This table holds mean nearest-neighbour distance and density for 11 crystals of three elements. The values come from MACE-MPA-0 calculations in MACE 0.3.16. No calculation enters the mean atomic mass, which follows from the formula.

| crystal | structure | mean nearest-neighbour distance (Å) | mean atomic mass (u) | density (g/cm³) |
|---|---|---|---|---|
| Hf3TiO8 | P4/mmm | 2.164 | 59 | 9.3 |
| Nb5MoN6 | P-6m2 | 2.214 | 54 | 8.3 |
| Hf3SnO8 | C222 | 2.069 | 65 | 7.6 |
| TaAsTe4 | Cmmm | 2.764 | 128 | 7.0 |
| Ba3GeO5 | I4/mcm | 2.213 | 63 | 5.7 |
| Ti3WO8 | Cmmm | 1.975 | 38 | 5.7 |
| Mg2Cd3O5 | R3m | 2.096 | 47 | 5.1 |
| AlGa2Sb3 | P3m1 | 2.683 | 89 | 4.9 |
| RbHgBr3 | cubic perovskite | 3.069 | 105 | 4.8 |
| Ba3AlAs3 | Cmce | 2.874 | 95 | 4.8 |
| Mg4CdSe5 | R3m | 2.607 | 60 | 3.6 |

The mean nearest-neighbour distance ranges from 1.975 Å for Ti3WO8 to 3.069 Å for RbHgBr3. Where the mean atomic mass is higher, the mean nearest-neighbour distance is mostly larger as well. Hf3SnO8 runs against this: its mean atomic mass is higher than that of Nb5MoN6 (65 u against 54 u), but its mean nearest-neighbour distance is smaller (2.069 Å against 2.214 Å). The mean nearest-neighbour distance of Hf3TiO8 is 2.164 Å, that of Mg4CdSe5 2.607 Å, although their mean atomic mass is nearly the same (59 u against 60 u).